**Table: Poisson's ratio, estimated Vickers hardness and band gap for crystals of space group C2**

This page gives calculated Poisson's ratio, estimated Vickers hardness and band gap for 6 crystals of space group C2. The calculations were done in the unnamed code at the PBE level.

```
crystal     Poisson's ratio  estimated Vickers hardness (GPa)  band gap (eV)
Al2AsP                 0.26                                 7            1.4
Ga3In2Sb5              0.25                                 4            0.0
Ga3In2As5              0.25                                 5            0.0
Ga3In2P5               0.25                                 6            1.0
Ga6Sb2AsP3             0.23                                 6            0.2
Ga6SbAs2P3             0.23                                 6            0.5
```

The mean band gap is 0.2 eV for the 3 crystals that contain antimony and 0.8 eV for all other crystals in the table. There is a rough trend that the estimated Vickers hardness is higher where the band gap is larger.

Measured band gaps are usually larger than those from PBE.